## Crystals of space group Pm: calculated formation energy and volume per atom

For 8 crystals of space group Pm, the formation energy and volume per atom were calculated in Quantum ESPRESSO at the PBE level and are listed below. Unlike the other columns, the mean atomic mass is taken from the formula rather than calculated.

```json
[
  {"crystal": "TiTa2VC2", "formation energy (eV/atom)": -0.612, "volume per atom (Å³)": 12.9, "mean atomic mass (u)": 81},
  {"crystal": "SrCaHf2O4F4", "formation energy (eV/atom)": -3.548, "volume per atom (Å³)": 13.1, "mean atomic mass (u)": 52},
  {"crystal": "Al4NiPtRu2", "formation energy (eV/atom)": -0.432, "volume per atom (Å³)": 14.5, "mean atomic mass (u)": 70},
  {"crystal": "NiPd3Si2Ge2", "formation energy (eV/atom)": -0.430, "volume per atom (Å³)": 15.2, "mean atomic mass (u)": 72},
  {"crystal": "AlGa2InP4", "formation energy (eV/atom)": -0.410, "volume per atom (Å³)": 22.2, "mean atomic mass (u)": 51},
  {"crystal": "Na2SbH2Cl", "formation energy (eV/atom)": -0.523, "volume per atom (Å³)": 23.4, "mean atomic mass (u)": 34},
  {"crystal": "AlGa2InAs4", "formation energy (eV/atom)": -0.336, "volume per atom (Å³)": 25.1, "mean atomic mass (u)": 73},
  {"crystal": "AlGa2InSb4", "formation energy (eV/atom)": -0.141, "volume per atom (Å³)": 31.5, "mean atomic mass (u)": 96}
]
```

The largest volume per atom in the table belongs to AlGa2InSb4 (31.5 Å³), the smallest to TiTa2VC2 (12.9 Å³). Volume per atom and formation energy tend to rise together here, with some exceptions.

One exception: Na2SbH2Cl has the larger volume per atom (23.4 Å³ against 15.2 Å³ for NiPd3Si2Ge2), yet its formation energy (-0.523 eV/atom) is lower than that of NiPd3Si2Ge2 (-0.430 eV/atom). TiTa2VC2 and SrCaHf2O4F4 have nearly the same volume per atom (12.9 Å³ and 13.1 Å³) but clearly different formation energies (-0.612 eV/atom and -3.548 eV/atom). For the 3 entries that contain indium, the mean volume per atom comes to 26.3 Å³. For the rest it is 15.8 Å³.